## Calculated band gap, mean nearest-neighbour distance and lattice parameter c of crystals of space group Pnnm that contain selenium

Calculated values of band gap, mean nearest-neighbour distance and lattice parameter c are given below for 8 crystals of space group Pnnm that contain selenium. All calculations were performed with PBEsol in VASP. Measured band gaps are usually larger than those calculated with PBEsol.

```
crystal  band gap (eV)  mean nearest-neighbour distance (Å)   c (Å)
FeHSe2           0.000                                1.870  3.6138
In4Se3           0.000                                2.720  4.1459
CuSe2            0.000                                2.417  3.7237
CoSe2            0.000                                2.354  3.5856
FeSe2            0.320                                2.330  3.5487
OsSe2            0.392                                2.449  3.8003
GaSe             1.139                                2.451  3.8152
LaAuSe2          1.323                                2.578  4.5681
```

LaAuSe2 shows the largest lattice parameter c of the table and FeSe2 the smallest. In general, the mean nearest-neighbour distance is larger where the lattice parameter c is larger. An exception is seen for FeHSe2 and CoSe2: FeHSe2 has the larger lattice parameter c of the two (3.6138 Å against 3.5856 Å), yet its mean nearest-neighbour distance is smaller (1.870 Å against 2.354 Å). The crystals FeHSe2 and CoSe2 have nearly the same lattice parameter c (3.6138 Å and 3.5856 Å) but clearly different values of mean nearest-neighbour distance (1.870 Å and 2.354 Å).